Calculated minimum direct gaps for crystals that contain zinc

Below you'll find minimum direct gaps for 7 crystals that contain zinc. These are calculated values (LDA (VWN), run in FLEUR). The atomic positions and cells were relaxed with HSE06 first, and the calculations here were run on those structures. The mean atomic mass isn't a calculated result. It follows directly from the formula.

```
crystal	minimum direct gap (eV)	mean atomic mass (u)
V2Zn2O7 (C2/m)	2.59	31
ZnO2 (Pa-3)	2.39	32
ZnAl2Se4 (I-42m)	1.86	62
ZnS (P6_3mc)	1.84	49
ZnTe (wurtzite)	0.95	96
ZnO (wurtzite)	0.73	41
Ba3ZnP2O (P4/mmm)	0.38	79
```

- Broadly, the crystals with a larger minimum direct gap are the ones with a lower mean atomic mass, though there are exceptions.
- One exception is ZnAl2Se4 compared with ZnO: the minimum direct gap of ZnAl2Se4 is larger (1.86 eV against 0.73 eV), but its mean atomic mass is higher, at 62 u against 41 u.
- The minimum direct gap ranges from 0.38 eV for Ba3ZnP2O up to 2.59 eV for V2Zn2O7.